We calculated the band gap and effective hole mass for 9 crystals of three elements and collected the results in the table below. The method was PBE+D3, and the program was VASP 6.6.1. Before these calculations, the crystal structures had been relaxed with PBEsol.

| crystal | structure | band gap (eV) | hole mass (mₑ) |
|---|---|---|---|
| SnPI | Cm | 0.467 | 0.63 |
| Sr3NCl3 | Pm-3m | 1.146 | 0.54 |
| Ge3SnO8 | Cmmm | 1.220 | 1.36 |
| CsPbI3 | I4/mcm | 1.405 | 0.20 |
| AlInS3 | R3c | 1.673 | 0.67 |
| Si3PbC4 | P-43m | 2.067 | 0.63 |
| ZnSiN2 | R-3m | 2.312 | 0.68 |
| Rb4HCl3 | P4/mmm | 3.282 | 1.93 |
| K2Na3Cl5 | I4/mmm | 4.973 | 2.18 |

The effective hole mass and the band gap tended to move together. Crystals whose effective hole mass was larger mostly had a band gap that was larger. Not all crystals followed this. Compared with Si3PbC4, Ge3SnO8 had a larger effective hole mass, 1.36 mₑ against 0.63 mₑ, and still a smaller band gap, 1.220 eV against 2.067 eV.

Likewise, SnPI had a larger effective hole mass than CsPbI3 (0.63 mₑ versus 0.20 mₑ). Its band gap, however, was smaller: we obtained 0.467 eV for SnPI and 1.405 eV for CsPbI3. The 3 crystals that contain chlorine had a mean effective hole mass of 1.55 mₑ. For the other crystals the mean was 0.70 mₑ.